Comparing band gaps across crystals of space group P4/nmm

Below are 11 crystals of space group P4/nmm. Their band gaps come from calculations with LDA, run in FLEUR. These results rest on structures relaxed with r2SCAN, which is another method than the one used here. Keep in mind that the mean atomic mass is fixed by the formula. It is not an outcome of the calculations.

| crystal | band gap (eV) | mean atomic mass (u) |
|---|---|---|
| Pb2SeS | 0.26 | 131 |
| NbWC | 0.00 | 96 |
| BaIF | 3.85 | 94 |
| CuAg | 0.00 | 86 |
| NiPdGe | 0.00 | 79 |
| BaBrF | 4.64 | 79 |
| LaCuSeO | 1.43 | 74 |
| BaClF | 5.14 | 64 |
| NbVC | 0.00 | 52 |
| NaGaSi | 0.00 | 40 |
| Al2GaN3 | 2.21 | 28 |

In BaClF 5.14 eV, BaBrF 4.64 eV, BaIF 3.85 eV, a single element is swapped for the next member of its group. With each swap the band gap goes down. Put the mean atomic mass column next to the band gap column and no pattern appears. In this set there is no clear link between them. Of the crystals in the table, 3 contain barium. These have a mean band gap of 4.54 eV. The other crystals have a mean of 0.49 eV.